### Table of shear modulus, density and elastic constant C44 for crystals that contain niobium

We calculated the shear modulus, density and elastic constant C44 of 17 crystals that contain niobium with r2SCAN. The calculations were run in the unnamed plane-wave code, and the results are collected in the table below.

```
crystal    structure  shear modulus (GPa)  density (g/cm³)  C44 (GPa)
NbIrRu2       P4/mmm               159.64             13.8      221.8
Ta3NbC4       I4/mmm               231.69             12.7      190.8
Ta2NbN3          P-6               191.30             12.1      194.1
Nb3W          P4/mmm                33.65             11.1       23.0
TaNbGe          P3m1                36.28             10.5       78.6
TaNb2N3          R32               239.27             10.4      234.6
Ta2NbGe3       P-3m1                74.07             10.4      124.8
Ta2NbP3        P-3m1                92.42              9.4      137.8
NbAl5Ir2      I4/mmm               109.81              8.5      108.6
Nb2SnC      P6_3/mmc                86.30              8.3      107.1
Nb4CN3        P4/mmm               160.81              8.1      107.5
Cs2TaNbO6     P4/mmm               127.13              7.6      123.3
Zr2TiNbN4     P4/mmm               163.49              7.1      134.6
Ti3NbN4        Pm-3m               206.55              6.2      164.1
TiNbB           P3m1                69.70              5.8       46.3
Nb3S4         P6_3/m                54.64              4.9       69.4
NbAl10W         P312                96.25              4.9      103.0
```

- As a rule, crystals with a higher elastic constant C44 also have a higher shear modulus, though the tendency is not strict.
- Compare Ta2NbP3 with Nb4CN3: the elastic constant C44 of Ta2NbP3 is higher (137.8 GPa against 107.5 GPa), while its shear modulus is lower (92.42 GPa against 160.81 GPa). This runs against the tendency.
- The same departure from the tendency also appears for NbIrRu2 and Ti3NbN4: the elastic constant C44 of NbIrRu2 is higher (221.8 GPa versus 164.1 GPa), but its shear modulus is lower, at 159.64 GPa compared with 206.55 GPa.
- Of the crystals listed, TaNb2N3 has the highest shear modulus, at 239.27 GPa, and Nb3W has the lowest shear modulus, at 33.65 GPa.